Using VASP with r2SCAN, I obtained the maximum gap near the Fermi level, distance to the site's neighbours and change in volume per atom of 7 point defects in crystals that contain oxygen, listed in the table below.

```
crystal    crystal structure                      defect  max. gap near the Fermi level (eV)  mean distance to neighbours (Å)  change in volume (%)
Mg2Zn3O5                Imm2  Mn-doped, cell of 30 atoms                                 1.0                           2.0394                 0.740
CrBO3                   R-3c   N-doped, cell of 40 atoms                                 1.3                           1.4659                -0.094
WO3                   P6/mmm                    11.1% Ag                                 0.4                           1.9658                 0.053
Mg3ZnO4                Pm-3m  Al-doped, cell of 32 atoms                                 2.7                           1.9400                 0.797
InCu7O4                 C2/m   F-doped, cell of 24 atoms                                 0.3                           2.0668                -1.595
Si2GeSnO8                 Pm                     12.5% N                                 1.6                           1.8604                 1.901
RbIO3                    R3m                    14.3% Ba                                 2.9                           3.0603                -1.892
```

The changes in volume per atom show no clear dependence on the maximum gaps near the Fermi level in this table. The smallest maximum gap near the Fermi level in this set is that of F-doped InCu7O4 (0.3 eV), and the largest is that of RbIO3 with 14.3% Ba (2.9 eV).